Change in volume per atom and distance to the site's neighbours of point defects in crystals that contain oxygen

VASP calculations with PBEsol gave the change in volume per atom and distance to the site's neighbours of the 15 point defects in crystals that contain oxygen in the table.

| crystal | crystal structure | defect | change in volume (%) | mean distance to neighbours (Å) |
|---|---|---|---|---|
| MgMoO4 | P2/c | 12.5% P | 9.931 | 2.222 |
| K2CaC2O6 | R-3m | 25% Al | 6.315 | 1.679 |
| AlGaIn2O6 | P-6m2 | 4.17% P | 4.688 | 2.189 |
| MgZnO2 | P4/mmm | In-doped, cell of 32 atoms | 4.011 | 2.202 |
| RhO2 | rutile | 12.5% F | 2.179 | 2.064 |
| CrNiO4 | Cmcm | 16.7% Nb | 1.155 | 1.845 |
| CsSbO3 | cubic perovskite | 12.5% Sn | 0.579 | 2.140 |
| MgZn7O8 | P3m1 | Fe-doped, cell of 48 atoms | 0.207 | 1.962 |
| Mg2ZnCdO4 | Pm | Li-doped, −1% biaxial strain in the (001) plane, cell of 32 atoms | -0.129 | 2.041 |
| Ca3GeO | Imma | As-doped, cell of 30 atoms | -0.437 | 3.331 |
| Cu5Ag3O4 | Pm | 25% N | -1.166 | 1.780 |
| TaAlO4 | Cmmm | Si-doped, cell of 24 atoms | -1.835 | 1.814 |
| Na2IrO3 | C2/m | 25% Al | -2.320 | 1.966 |
| La2Si3N4O3 | P-42_1m | 16.7% B | -2.562 | 1.591 |
| BiVO4 | I4_1/a | Mg-doped, cell of 24 atoms | -5.368 | 2.331 |

The largest change in volume per atom belongs to MgMoO4 with 12.5% P, at 9.931 %, and the smallest change in volume per atom to Mg-doped BiVO4, at -5.368 %. No pattern connecting distance to the site's neighbours and change in volume per atom emerges from this table. The 4 crystals that contain magnesium have a mean change in volume per atom of 3.505 %, the others one of 0.112 %.